Crystals of space group P6_3/mmc: mean nearest-neighbour distance and minimum optical phonon frequency

For 15 crystals of space group P6_3/mmc, the mean nearest-neighbour distance and minimum optical phonon frequency below were computed with PBE using VASP.

```
crystal,mean nearest-neighbour distance (Å),min. optical phonon at Γ (cm⁻¹)
BaReH9,1.797,54.7
BaMnO3,2.119,-36.5
YAgO2,2.126,30.8
NiMoP2,2.348,116.6
Li3P,2.473,130.1
Co,2.479,109.2
Li3As,2.548,81.8
TaGe,2.560,30.9
Li3Sb,2.703,53.2
Re,2.752,83.6
RbF,2.775,59.9
LaAlAu,2.887,60.2
CsCdBr3,3.045,17.4
KLiTe2,3.060,-41.2
MgCd3,3.131,51.5
```

The minimum optical phonon frequency does not follow the mean nearest-neighbour distance in any clear way here. Any negative phonon frequency in the table is an imaginary one, and its presence means that this form of the structure is not stable.